Listed below are 12 crystals that contain silver with their density, mean nearest-neighbour distance, elastic constant C12 and elastic constant C11, as obtained from MACE-MPA-0 calculations in MACE.

\begin{tabular}{lrrrrr}
\hline
crystal & structure & density (g/cm³) & mean nearest-neighbour distance (Å) & C12 (GPa) & C11 (GPa) \\
\hline
GaAg2BiO4 & P-3m1 & 7.5 & 2.132 & 76.9 & 109.53 \\
Li4AlAgPd2 & R-3m & 5.5 & 2.588 & 52.6 & 101.23 \\
ScAgPBr & R3m & 4.4 & 2.618 & 22.7 & 80.35 \\
TlAgSe2 & P3m1 & 6.4 & 2.653 & 33.2 & 47.66 \\
AgW3 & R-3m & 17.1 & 2.675 & 169.7 & 376.26 \\
CuAgSnBi & P3m1 & 9.0 & 2.745 & 46.6 & 72.40 \\
MnCuAg2 & P4/mmm & 8.7 & 2.754 & 66.4 & 127.10 \\
LiTi2Ag & P4mm & 5.1 & 2.755 & 22.4 & 150.93 \\
Cu2AgSn & F-43m & 9.0 & 2.770 & 101.2 & 75.56 \\
InCoAgAu & F-43m & 11.7 & 2.803 & 111.3 & 103.92 \\
LiAgPtSn & F-43m & 10.3 & 2.817 & 86.8 & 92.79 \\
CdAg & CsCl type & 9.4 & 2.931 & 67.8 & 63.72 \\
\hline
\end{tabular}

LiTi2Ag has the lowest elastic constant C12 in the table, at 22.4 GPa. The highest elastic constant C12, 169.7 GPa, is found for AgW3. A higher elastic constant C12 mostly goes with a higher density in this set. Against the trend, GaAg2BiO4, although its elastic constant C12 (76.9 GPa) is higher than that of CuAgSnBi (46.6 GPa), has a density of 7.5 g/cm³, which is lower than the 9.0 g/cm³ of CuAgSnBi.